**Calculated distance to the site's neighbours and change in volume per atom for lanthanum-doped crystals**

The distance to the site's neighbours and change in volume per atom given here for 13 lanthanum-doped crystals are results of SevenNet-0 calculations carried out with SevenNet 0.13.0.

```
crystal	crystal structure	defect	mean distance to neighbours (Å)	change in volume (%)
Ba5Si3	P4/ncc	La-doped, cell of 32 atoms	3.67	-0.58
SrPd2Ge2	I4/mmm	La-doped, cell of 25 atoms	3.43	-0.87
SrCd2As2	P-3m1	La-doped, cell of 30 atoms	3.12	-1.07
Sr2Ca2SiGe	Pmn2_1	La-doped, cell of 24 atoms	3.08	0.90
MgZn2Te3	P3m1	La-doped, cell of 24 atoms	3.07	3.41
YTaBe2Si2	P-3m1	La-doped, cell of 24 atoms	3.02	2.08
SrTiO3	cubic perovskite	La-doped, cell of 40 atoms	2.74	0.05
YCrO4	I4_1/a	La-doped, cell of 24 atoms	2.50	2.91
YTaO4	P2_1	La-doped, cell of 24 atoms	2.43	1.59
Zr3HfO8	Amm2	La-doped, cell of 24 atoms	2.42	4.92
HfSnO4	Pmn2_1	La-doped, cell of 24 atoms	2.35	5.45
Mg2ZnCdO4	Cm	La-doped, cell of 32 atoms	2.29	4.50
ZnCdO2	P3m1	La-doped, cell of 36 atoms	2.28	2.30
```

- A distance to the site's neighbours of 3.67 Å is calculated for La-doped Ba5Si3, the largest value in the table. The smallest, 2.28 Å, belongs to La-doped ZnCdO2.
- Where the distance to the site's neighbours is larger, the change in volume per atom is usually smaller.
- This does not hold for La-doped MgZn2Te3 and La-doped YTaO4. The distance to the site's neighbours of La-doped MgZn2Te3 is larger, 3.07 Å against 2.43 Å, while its change in volume per atom is larger, 3.41 % against 1.59 %.
- The tendency is likewise not followed by La-doped Zr3HfO8 when compared with La-doped ZnCdO2. With 2.42 Å against 2.28 Å, the distance to the site's neighbours of La-doped Zr3HfO8 is larger, while its change in volume per atom of 4.92 % is larger than the change in volume per atom of 2.30 % found for La-doped ZnCdO2.
- The distance to the site's neighbours of La-doped SrCd2As2 (3.12 Å) is close to that of La-doped MgZn2Te3 (3.07 Å), while the change in volume per atom differs markedly: -1.07 % against 3.41 %.